Maximum atomic spin moment and maximum gap near the Fermi level of point defects in crystals that contain oxygen

We calculated the maximum atomic spin moment and maximum gap near the Fermi level of 9 point defects in crystals that contain oxygen with PBEsol, using Quantum ESPRESSO, and collect the values below. Before these calculations, all structures were relaxed with a different method, PBE.

| crystal | crystal structure | defect | max. spin moment of an atom (μB) | max. gap near the Fermi level (eV) |
|---|---|---|---|---|
| TaNbO5 | Pmm2 | O interstitial, cell of 29 atoms | 1.4 | 0.940 |
| In2O3 | Ia-3 | In vacancy (site 2 of 2), cell of 39 atoms | 0.3 | 0.946 |
| YNbO4 | P2_1 | Cu interstitial, cell of 25 atoms | 0.2 | 1.695 |
| BPO4 | I-4 | B interstitial, cell of 31 atoms | 0.2 | 2.553 |
| MgCdC2O6 | R-3 | Al-doped, cell of 40 atoms | 0.1 | 3.022 |
| CsAlO2 | Fd-3m | Al vacancy, cell of 31 atoms | 0.5 | 3.685 |
| YSc3O6 | R3 | Sc vacancy (site 1 of 3), cell of 39 atoms | 0.5 | 3.904 |
| Y2SiGeO7 | Cm | Y vacancy, cell of 32 atoms | 0.4 | 3.988 |
| Si2GeO6 | C2 | 12.5% Al | 0.2 | 4.109 |

At the top of the maximum gap near the Fermi level range stands Si2GeO6 with 12.5% Al with 4.109 eV. At the bottom stands the O interstitial in TaNbO5 with 0.940 eV. The maximum atomic spin moment and the maximum gap near the Fermi level show no clear relation in this table.